## Computed values of mean nearest-neighbour distance and density for crystals that contain sodium

MACE calculations at the MACE-MPA-0+D3(BJ) level were carried out for 17 crystals that contain sodium, and the resulting mean nearest-neighbour distance and density are tabulated below. No calculation is required for the mean atomic mass, which is determined by the formula.

\begin{tabular}{lrrrr}
\hline
crystal & structure & mean nearest-neighbour distance (Å) & density (g/cm³) & mean atomic mass (u) \\
\hline
NaLiCO3 & C2/m & 1.5908 & 2.30 & 15.0 \\
NaH2ClO & Cmcm & 1.4994 & 1.80 & 15.3 \\
Na3LiC4 & Pmm2 & 1.8638 & 1.62 & 15.5 \\
Na2SO4 & Fddd & 1.7329 & 2.65 & 20.3 \\
NaLiS2 & P6\_3/mmc & 2.4006 & 2.13 & 23.5 \\
BaNa2MgP2O8 & P-3 & 1.7961 & 3.85 & 28.4 \\
Na3LiNb4O12 & C2 & 1.9846 & 3.89 & 32.0 \\
NaNbO3 & cubic perovskite & 2.1594 & 4.29 & 32.8 \\
NaNbO3 & C2/c & 2.0061 & 3.88 & 32.8 \\
K3Na2Cl5 & Immm & 2.9084 & 2.08 & 34.1 \\
Na4BrCl3 & I4/mmm & 2.8001 & 2.53 & 34.8 \\
Na2Se & antifluorite & 2.9106 & 2.73 & 41.7 \\
K4NaAgCl6 & Cmmm & 2.8832 & 2.51 & 41.7 \\
Na2MgSn & P6\_3/mmc & 3.0368 & 3.02 & 47.2 \\
Na2ZnPbO4 & C222\_1 & 2.0586 & 5.01 & 47.8 \\
NaTlS2 & R-3m & 2.7623 & 5.56 & 72.9 \\
NaTlSe2 & R-3m & 2.8876 & 6.49 & 96.3 \\
\hline
\end{tabular}

Where the density is higher, the mean atomic mass is, as a rule, higher too. An exception is formed by Na3LiNb4O12 and K4NaAgCl6: the density of Na3LiNb4O12 (3.89 g/cm³) is higher than that of K4NaAgCl6 (2.51 g/cm³), yet its mean atomic mass (32.0 u) is lower than that of K4NaAgCl6 (41.7 u). K4NaAgCl6 is the less dense of the two, although its atoms are heavier. This is explained by the room they take up: the volume per atom is 27.58 Å³ for K4NaAgCl6 against 13.66 Å³ for Na3LiNb4O12. Since density is the mean atomic mass divided by the volume per atom, the larger volume outweighs the heavier atoms. For the 4 crystals that contain chlorine, the density averages 2.23 g/cm³, whereas the remaining crystals average 3.65 g/cm³.